# Volume per atom, minimum optical phonon frequency and bulk modulus of crystals of space group P-3m1 from calculation

For 7 crystals of space group P-3m1, the volume per atom, minimum optical phonon frequency and bulk modulus given below were calculated with PBE+D3(BJ) using the unnamed plane-wave code.

| crystal | volume per atom (Å³) | min. optical phonon at Γ (cm⁻¹) | bulk modulus (GPa) |
|---|---|---|---|
| PtP2 | 14.46 | 192.2 | 159.41 |
| HfSeS | 22.94 | 17.1 | 36.97 |
| V2Se3S | 18.54 | 17.4 | 48.74 |
| PtSb2 | 23.08 | 113.5 | 80.67 |
| Zr3HfSe8 | 24.34 | 60.4 | 36.80 |
| Hf2TiSe6 | 23.02 | 21.6 | 37.19 |
| PtAs2 | 18.03 | 130.3 | 96.11 |

- Among these crystals, PtP2 has the smallest volume per atom, 14.46 Å³, while that of Zr3HfSe8 is largest, 24.34 Å³.
- Comparing any two crystals, the one with the larger volume per atom usually has the lower bulk modulus.
- The tendency does not hold for PtSb2 and HfSeS. Although PtSb2 has the larger volume per atom, 23.08 Å³ compared with 22.94 Å³, its bulk modulus of 80.67 GPa is higher than the 36.97 GPa of HfSeS.
- Along PtP2 14.46 Å³, PtAs2 18.03 Å³, PtSb2 23.08 Å³, where one element is replaced by the next in its group, the volume per atom grows step by step.